Band gap, effective electron mass and volume per atom of crystals of space group P-43m

We calculate the band gap, effective electron mass and volume per atom of 9 crystals of space group P-43m with HSE06, using VASP, and collect the results in the table below. Unlike the other values, the mean atomic mass follows directly from the formula.

```
crystal   band gap (eV)  electron mass (mₑ)  mean atomic mass (u)  volume per atom (Å³)
GaB3N4            5.024               0.459                  19.8                   7.1
Be4SO3            3.991               0.444                  14.5                   8.5
MnBe3Se4          2.741               0.482                  49.7                  19.2
Mn3BeSe4          2.189               1.680                  61.2                  23.7
Ga3InSb4          0.445               0.026                 101.4                  30.4
Hg3PbSe4          0.794               0.341                 140.6                  32.1
Zn3PbTe4          0.552               0.164                 114.2                  33.4
Hg3PbTe4          0.418               0.197                 164.9                  38.6
ZnPb3Te4          0.328               0.235                 149.7                  42.7
```

- The table places ZnPb3Te4 at one end of the volume per atom range, with 42.7 Å³, and GaB3N4 at the other, with 7.1 Å³.
- Most crystals that have a higher mean atomic mass also show a larger volume per atom.
- Compare GaB3N4 with Be4SO3: GaB3N4 has the higher mean atomic mass, 19.8 u against 14.5 u, while its volume per atom of 7.1 Å³ is smaller than the 8.5 Å³ of Be4SO3.
- On average, the volume per atom comes to 36.7 Å³ for the 4 crystals that contain lead and to 17.8 Å³ for the rest.